Bulk modulus and Grüneisen parameter of crystals of space group P4/mmm that contain ruthenium

Listed below are 9 crystals of space group P4/mmm that contain ruthenium together with their bulk modulus and Grüneisen parameter. The values come from PET-OMAD-S calculations performed in UPET.

```
crystal,bulk modulus (GPa),Grüneisen parameter at 300 K
PtRu,301.4,2.6
RuOsSi2,266.1,2.4
PdRu,262.1,2.8
TiRu2Si,242.7,1.9
Al2RuOs,220.4,1.8
Al2CoRu,192.2,1.7
ScTiRu2,172.0,1.7
Ti2BeRu,161.5,1.6
Ti2AlRu,147.5,2.0
```

Among the crystals listed, PdRu has the largest Grüneisen parameter, at 2.8, while Ti2BeRu has the smallest, at 1.6. Taken as a whole, the entries with a larger Grüneisen parameter also show a higher bulk modulus in most cases. A case that does not fit is the comparison of Ti2AlRu (Grüneisen parameter 2.0, bulk modulus 147.5 GPa) with Al2CoRu (Grüneisen parameter 1.7, bulk modulus 192.2 GPa), where the larger Grüneisen parameter is accompanied by a lower bulk modulus.